Computed elastic constant C44, mean nearest-neighbour distance, density and elastic constant C13 for crystals that contain palladium

Calculated values of the elastic constant C44, mean nearest-neighbour distance, density and elastic constant C13 are reported here for 13 crystals that contain palladium. All calculations used MACE-MPA-0 as implemented in MACE.

```
crystal             C44 (GPa)  mean nearest-neighbour distance (Å)  density (g/cm³)  C13 (GPa)
InCd2Ag4Pd (R-3m)          14                               2.8564            9.649       46.2
MnFe2Pd9 (P4/mmm)         100                               2.7447           10.370      131.2
Ti2ZnPd (P4/mmm)           60                               2.7342            7.052      109.3
EuAgPdAs2 (P4/nmm)         17                               2.7174            8.123       61.0
CuPdSn2 (P3m1)             37                               2.6779            8.417       57.3
Fe5Co2Pd3 (P4/mmm)        100                               2.5574            9.065      153.8
FeNi4Pd2Pt (P4mm)         111                               2.5527           11.228      166.0
Fe9CoPd2 (P4/mmm)         109                               2.5174            8.524      162.2
Co3Pd (R-3m)               85                               2.4953            9.625       97.6
Ni6Pd (R-3)                70                               2.4904            9.364      120.0
Pd3PtSi4 (R3)              16                               2.4898            9.065      110.1
Fe4Co3Pd (P4/mmm)         118                               2.4811            8.553      171.2
TiPdRuSi6 (P3m1)           49                               2.4672            4.957      103.3
```

In general, the elastic constant C44 is higher where the elastic constant C13 is higher, although the trend is not strict. Pd3PtSi4 and Co3Pd run against this tendency. The elastic constant C13 of Pd3PtSi4 is higher (110.1 GPa against 97.6 GPa), yet its elastic constant C44 is lower (16 GPa against 85 GPa). The highest elastic constant C13 in the table belongs to Fe4Co3Pd (171.2 GPa). The lowest belongs to InCd2Ag4Pd (46.2 GPa).